Computed values of elastic constant C12 and lattice parameter a for crystals with the Heusler structure

The table below lists the elastic constant C12 and lattice parameter a of 13 crystals with the Heusler structure, as calculated with PET-OMat-S in UPET.

```
crystal  C12 (GPa)  a (Å)
Li2CdPb       29.4  6.860
MnAg2Sn       88.7  6.688
Zr2MnAl      107.4  6.586
MgZn2Au       91.2  6.383
ScTaRu2      100.4  6.364
TaRu2W       314.0  6.292
Ti2VPt       118.2  6.239
FeRu2Sn      157.3  6.229
Ga2CoCu      129.3  5.894
Al2NiCu      125.3  5.851
Ni2RuGe      231.9  5.841
TiBeCo2      116.7  5.583
MnFe2Si      215.3  5.579
```

As a rule, those crystals whose elastic constant C12 is higher have a lattice parameter a that is smaller. An exception is TaRu2W compared with TiBeCo2. Its elastic constant C12 is higher: 314.0 GPa versus 116.7 GPa. Its lattice parameter a is larger: 6.292 Å versus 5.583 Å.

Of all the entries, TaRu2W shows the highest elastic constant C12 (314.0 GPa) and Li2CdPb the lowest (29.4 GPa). The 4 crystals that contain ruthenium have a mean elastic constant C12 of 200.9 GPa, compared with 113.5 GPa for the others.